This table gives computed band gap and lattice parameter a for 13 crystals with the zinc-blende structure. The calculations used PBE+rVV10L as implemented in VASP 6.6.1.

| crystal | band gap (eV) | a (Å) |
|---|---|---|
| GaAs | 0.232 | 5.7226 |
| TaC | 0.000 | 4.8240 |
| BP | 1.198 | 4.5391 |
| InSb | 0.000 | 6.5935 |
| BN | 4.399 | 3.6207 |
| SiC | 1.325 | 4.3737 |
| SiGe | 0.546 | 5.5995 |
| GaN | 1.563 | 4.5347 |
| GaSb | 0.000 | 6.1822 |
| GaP | 1.559 | 5.4835 |
| SnC | 0.614 | 5.0838 |
| InAs | 0.000 | 6.1568 |
| AlAs | 1.415 | 5.7162 |

In most cases, the crystals with a larger band gap have a smaller lattice parameter a. Compare AlAs with TaC. The band gap is larger for AlAs (1.415 eV against 0.000 eV). The lattice parameter a is larger for AlAs (5.7162 Å against 4.8240 Å). Moving one element down its group gives AlAs 1.415 eV, GaAs 0.232 eV, InAs 0.000 eV. The band gap decreases steadily.